Crystals of space group Cm: effective hole mass, volume per atom and minimum direct gap

Here we look at 8 crystals of space group Cm. Their effective hole mass, volume per atom and minimum direct gap were calculated with PBE in SIESTA and are given in the table.

| crystal | hole mass (mₑ) | volume per atom (Å³) | minimum direct gap (eV) |
|---|---|---|---|
| Zn6SnTe6Se | 0.47 | 29.16 | 0.675 |
| ScB3N4 | 1.73 | 8.73 | 1.056 |
| TaNbAl2O8 | 2.89 | 12.26 | 3.711 |
| Zn3Cd5S8 | 0.38 | 24.10 | 1.351 |
| Al5SbAs3P3 | 0.42 | 23.13 | 1.158 |
| Al3GaAs3P | 0.22 | 23.14 | 1.465 |
| Al4Sb3As | 0.18 | 28.77 | 0.782 |
| Al3InO6 | 3.06 | 10.37 | 2.905 |

The effective hole mass and the volume per atom mostly move in opposite directions here. Zn6SnTe6Se and Al3GaAs3P go against this. Although Zn6SnTe6Se has the larger effective hole mass of the two, 0.47 mₑ against 0.22 mₑ, its volume per atom is larger, 29.16 Å³ against 23.14 Å³. Zn6SnTe6Se has the largest volume per atom here, 29.16 Å³, while ScB3N4 has the smallest volume per atom, 8.73 Å³.